Films that contain nitrogen: electron affinity, band gap and ionisation energy

For 18 films that contain nitrogen, the electron affinity, band gap and ionisation energy were calculated with LDA, using CP2K 2026.2, and the results are collected in the following table. These calculations start from structures that had already been relaxed with PBE.

| crystal | crystal structure | film | electron affinity (eV) | band gap (eV) | ionisation energy (eV) |
|---|---|---|---|---|---|
| YScAlN3(11-20) | P3m1 | 9.6 Å | 2.550 | 1.0 | 3.5 |
| YAlN2(11-20) | R3m | 6.8 Å | 2.417 | 1.4 | 3.8 |
| YSc2AlN4(11-20) | R3m | 6.4 Å | 2.604 | 1.2 | 3.8 |
| Sc3GaN4(100) | I4/mmm | 4.5 Å | 2.971 | 1.2 | 4.2 |
| ScAlN2(11-20) | P3m1 | 10.0 Å | 2.309 | 2.2 | 4.5 |
| AlN(11-20) | P6_3/mmc | 8.3 Å | 2.895 | 2.1 | 5.0 |
| ScAl3N4(010) | Cm | 4.8 Å | 3.114 | 1.9 | 5.0 |
| MgSnN2(11-20) | P-6m2 | 3.7 Å | 4.864 | 0.3 | 5.1 |
| In5As4N(11-20) | R3m | 8.5 Å | 4.596 | 0.6 | 5.2 |
| Al2Ga2PN3(11-20) | P3m1 | 6.6 Å | 4.061 | 1.2 | 5.3 |
| Sc2AlN3(10-10) | P-3m1 | 5.4 Å | 3.563 | 1.8 | 5.3 |
| Al2GaInN4(11-20) | P3m1 | 4.9 Å | 4.664 | 0.9 | 5.6 |
| AlGaInN3(11-20) | P3m1 | 6.6 Å | 4.703 | 1.1 | 5.8 |
| AlGaIn2N4(11-20) | P3m1 | 6.7 Å | 4.872 | 1.0 | 5.8 |
| Al5InN6(10-10) | P31m | 4.8 Å | 4.169 | 1.7 | 5.8 |
| Si3N4(0001) | P6_3/m | 7.3 Å | 4.359 | 1.8 | 6.2 |
| Ge2N2O(010) | Cmc2_1 | 8.8 Å | 5.209 | 1.6 | 6.8 |
| BN(110) | zinc blende | 7.7 Å | 4.614 | 2.3 | 7.0 |

Within this set, the highest ionisation energy belongs to BN(110) (7.0 eV), while the lowest ionisation energy is found for YScAlN3(11-20) (3.5 eV). In general, the electron affinity increases with the ionisation energy, although the correspondence is not strict.

Al5InN6(10-10) departs from this tendency. Its ionisation energy is higher than that of MgSnN2(11-20) (5.8 eV against 5.1 eV), yet its electron affinity is smaller (4.169 eV against 4.864 eV). The 3 crystals that contain yttrium have a mean ionisation energy of 3.7 eV, compared with 5.5 eV for the remainder. With an ionisation energy of 5.0 eV, ScAl3N4(010) closely matches MgSnN2(11-20) (5.1 eV), but the electron affinity of ScAl3N4(010), 3.114 eV, is clearly distinct from the 4.864 eV of MgSnN2(11-20).